**Crystals of space group P3m1 and their calculated elastic constant C12, density of states near the Fermi level and Young's modulus**

The following table presents calculated values of the elastic constant C12, density of states near the Fermi level and Young's modulus for 12 crystals of space group P3m1. The calculations were performed in VASP with PBE.

```
crystal	C12 (GPa)	DOS within 0.2 eV of the Fermi level (states/eV per atom)	Young's modulus (GPa)
TaVC	141	0.385	313
HfWC	152	0.326	305
Al3NiCu	74	0.203	198
Ga2CO	126	0.132	151
AlCoCu	103	0.827	145
Al3AsN2	50	0.178	124
ZrWGe	100	0.536	95
In2CO	97	0.201	88
Al2GaAs2N	72	0.076	84
AlInSbP	36	0.074	65
Al4Bi2SbP	35	0.052	64
SrAlCdSi2	39	0.408	62
```

The Young's modulus and the elastic constant C12 tend to increase together: crystals with a higher Young's modulus mostly show a higher elastic constant C12. Compared with AlCoCu, Al3NiCu has the higher Young's modulus (198 GPa against 145 GPa) and nevertheless the lower elastic constant C12 (74 GPa against 103 GPa), contrary to the tendency.

Separating the 4 crystals that contain carbon from the remainder gives mean values of the Young's modulus of 214 GPa and 105 GPa, respectively. The highest Young's modulus in the table belongs to TaVC, at 313 GPa, while the lowest is that of SrAlCdSi2, at 62 GPa.